**Table of defect formation energy and outward shift of the neighbours for point defects in crystals that contain yttrium**

This data set lists the defect formation energy and outward shift of the neighbours of 10 point defects in crystals that contain yttrium. All values were calculated with PET-OMat-S in UPET 0.3.1.

```json
[
  {"crystal": "YSc6InN8", "crystal structure": "Cmmm", "defect": "N vacancy (next to 2 In and 4 Sc), cell of 31 atoms", "defect formation energy (eV)": 2.4, "mean outward shift of neighbours (Å)": 0.02},
  {"crystal": "YNbMo4", "crystal structure": "F-43m", "defect": "Mo vacancy, cell of 23 atoms", "defect formation energy (eV)": 2.6, "mean outward shift of neighbours (Å)": 0.00},
  {"crystal": "YAg", "crystal structure": "CsCl type", "defect": "Y-on-Ag antisite, cell of 32 atoms", "defect formation energy (eV)": 1.0, "mean outward shift of neighbours (Å)": 0.13},
  {"crystal": "YSc2N3", "crystal structure": "P4/mmm", "defect": "N vacancy (next to 6 Sc), cell of 47 atoms", "defect formation energy (eV)": 3.3, "mean outward shift of neighbours (Å)": 0.10},
  {"crystal": "YSc2Al2InN6", "crystal structure": "P1", "defect": "Y-on-Sc antisite (site 2 of 2), cell of 36 atoms", "defect formation energy (eV)": 0.4, "mean outward shift of neighbours (Å)": 0.12},
  {"crystal": "Y2MgTe4", "crystal structure": "P-6m2", "defect": "Y-on-Mg antisite, cell of 28 atoms", "defect formation energy (eV)": -1.0, "mean outward shift of neighbours (Å)": 0.08},
  {"crystal": "YScGaN3", "crystal structure": "P3m1", "defect": "Ga vacancy, −3% biaxial strain in the (0001) plane, cell of 23 atoms", "defect formation energy (eV)": 5.6, "mean outward shift of neighbours (Å)": 0.11},
  {"crystal": "Y3C2I", "crystal structure": "P-3m1", "defect": "I vacancy, cell of 23 atoms", "defect formation energy (eV)": 2.6, "mean outward shift of neighbours (Å)": 0.00},
  {"crystal": "YGa5Co", "crystal structure": "P4/mmm", "defect": "Co-on-Ga antisite (12-fold site), cell of 28 atoms", "defect formation energy (eV)": 0.5, "mean outward shift of neighbours (Å)": -0.09},
  {"crystal": "YCdPt", "crystal structure": "I4mm", "defect": "Cd vacancy, cell of 26 atoms", "defect formation energy (eV)": 0.1, "mean outward shift of neighbours (Å)": -0.12}
]
```

At 0.13 Å, the outward shift of the neighbours of the Y-on-Ag antisite in YAg is the largest in the table, whereas that of the Cd vacancy in YCdPt, at -0.12 Å, is the smallest. Within this table, defect formation energy and outward shift of the neighbours show no clear relationship. Taking only the 4 crystals that contain scandium, the mean outward shift of the neighbours comes to 0.09 Å. The other crystals give a mean of 0.00 Å. The pure elements serve as the source and sink of exchanged atoms, and all defects are neutral.